Calculations with LDA in SIESTA 5.4.2 have now been completed for 7 point defects in crystals that contain selenium, and the table presents the resulting substitution energy, distance to the site's neighbours and change in volume per atom.

| crystal | crystal structure | defect | substitution energy (eV) | mean distance to neighbours (Å) | change in volume (%) |
|---|---|---|---|---|---|
| NbWSe4 | P-6m2 | In-doped, cell of 24 atoms | 3.4 | 2.69 | 3.434 |
| ZnCd3Se4 | P-43m | In-doped, cell of 32 atoms | 0.7 | 2.65 | 2.607 |
| W3MoTe4Se4 | Pmm2 | Bi-doped, cell of 24 atoms | 1.6 | 2.86 | 0.425 |
| W2TeSe2S | P3m1 | Br-doped, cell of 24 atoms | 0.8 | 2.63 | 0.103 |
| Cd2SeS | P3m1 | Hg-doped, −2.4% biaxial strain in the (0001) plane, cell of 36 atoms | 0.5 | 2.58 | 0.095 |
| Mg4TeSe3 | P-43m | Cl-doped, cell of 32 atoms | 0.5 | 2.63 | 0.082 |
| TaMoSe2S2 | P3m1 | P-doped, cell of 24 atoms | 2.3 | 2.42 | -0.037 |

On the whole, distance to the site's neighbours and change in volume per atom move in the same direction across the table, although individual crystals depart from this. The comparison of Bi-doped W3MoTe4Se4 with In-doped NbWSe4 runs against this tendency. Although the distance to the site's neighbours of Bi-doped W3MoTe4Se4 is larger, at 2.86 Å compared with 2.69 Å, its change in volume per atom of 0.425 % is smaller than the 3.434 % of In-doped NbWSe4. The values of distance to the site's neighbours are bounded by those of Bi-doped W3MoTe4Se4 and P-doped TaMoSe2S2, at 2.86 Å and 2.42 Å respectively. A distinction can be drawn between the 3 crystals that contain sulfur, with a mean distance to the site's neighbours of 2.54 Å, and the rest, with 2.71 Å. The energies listed are for neutral defects, the atoms being exchanged with the pure elements.